The table below lists the elastic constant C33, transverse speed of sound and elastic constant C13 of 12 crystals that contain magnesium, all calculated with SevenNet-l3i5 in SevenNet.

<table>
<tr><th>crystal</th><th>structure</th><th>C33 (GPa)</th><th>transverse speed of sound (km/s)</th><th>C13 (GPa)</th></tr>
<tr><td>MgPbTeSe</td><td>R3m</td><td>58.6</td><td>1.746</td><td>30</td></tr>
<tr><td>Mg4GeSn</td><td>P4/mmm</td><td>63.2</td><td>2.172</td><td>37</td></tr>
<tr><td>MgCd2Hg3Se6</td><td>P3m1</td><td>68.2</td><td>1.486</td><td>30</td></tr>
<tr><td>MgHgS2</td><td>R3m</td><td>72.3</td><td>1.786</td><td>32</td></tr>
<tr><td>Mg4MnS5</td><td>P3m1</td><td>84.7</td><td>2.826</td><td>41</td></tr>
<tr><td>YMg4NbO8</td><td>I-4</td><td>102.2</td><td>2.853</td><td>69</td></tr>
<tr><td>MgCdPb2N4</td><td>I-4</td><td>128.7</td><td>2.082</td><td>89</td></tr>
<tr><td>MgZnF4</td><td>P-42_1m</td><td>178.3</td><td>3.244</td><td>69</td></tr>
<tr><td>Mg6WTeO12</td><td>R-3</td><td>183.6</td><td>3.509</td><td>81</td></tr>
<tr><td>Mg2Ge3O8</td><td>P6_3mc</td><td>191.8</td><td>3.826</td><td>80</td></tr>
<tr><td>Mg3Cu2O5</td><td>I4/mmm</td><td>215.1</td><td>3.755</td><td>130</td></tr>
<tr><td>Mg2ZrTiO6</td><td>P4/mmm</td><td>318.0</td><td>4.280</td><td>90</td></tr>
</table>

In most cases, a crystal with a higher elastic constant C13 than another also has a higher elastic constant C33. An example of an exception is provided by MgCdPb2N4 and Mg2Ge3O8. The elastic constant C13 is higher for MgCdPb2N4 (89 GPa) than for Mg2Ge3O8 (80 GPa), but the elastic constant C33 is lower for MgCdPb2N4, at 128.7 GPa against 191.8 GPa. With elastic constants C13 of 89 GPa and 90 GPa, MgCdPb2N4 and Mg2ZrTiO6 are almost alike in this respect, but their elastic constants C33, 128.7 GPa and 318.0 GPa, are clearly apart. For the 5 entries that contain oxygen, the mean elastic constant C13 comes to 90 GPa. The other entries average 47 GPa.